# Table of gap between filled and empty levels and maximum shift of a host atom for fluorine vacancies

Listed below are 10 fluorine vacancies with their gap between filled and empty levels and maximum shift of a host atom, as obtained from PBEsol calculations in the unnamed plane-wave code.

| crystal | crystal structure | defect | gap between filled and empty levels (eV) | max. shift of a host atom (Å) |
|---|---|---|---|---|
| RbCaF3 | cubic perovskite | F vacancy, cell of 39 atoms | 0.60 | 0.122 |
| RbAsF6 | R-3 | F vacancy, cell of 23 atoms | 0.82 | 0.241 |
| NaMgF3 | Pnma | F vacancy (3-fold site), cell of 39 atoms | 0.66 | 0.089 |
| Cs2LiGaF6 | P-3m1 | F vacancy, cell of 29 atoms | 0.79 | 0.294 |
| RbKAlAgF6 | F-43m | F vacancy, cell of 39 atoms | 0.31 | 0.976 |
| K2MnF4 | I4/mmm | F vacancy (6-fold site), cell of 27 atoms | 0.38 | 0.189 |
| Cs3RbF4 | Pm-3m | F vacancy (next to 6 Cs), cell of 31 atoms | 0.00 | 0.081 |
| LaOF | R-3m | F vacancy, cell of 23 atoms | 0.65 | 0.033 |
| CsAs4F13 | I-4 | F vacancy (site 2 of 4), cell of 35 atoms | 1.29 | 0.203 |
| KMgF3 | cubic perovskite | F vacancy, cell of 39 atoms | 0.97 | 0.042 |

Sorting the entries by maximum shift of a host atom does not bring the gap between filled and empty levels into any clear order. For the 3 entries that contain potassium, the mean maximum shift of a host atom is 0.402 Å, compared with 0.152 Å for all other entries. Of all entries, the F vacancy in RbKAlAgF6 has the largest maximum shift of a host atom, 0.976 Å, and the F vacancy in LaOF the smallest maximum shift of a host atom, 0.033 Å.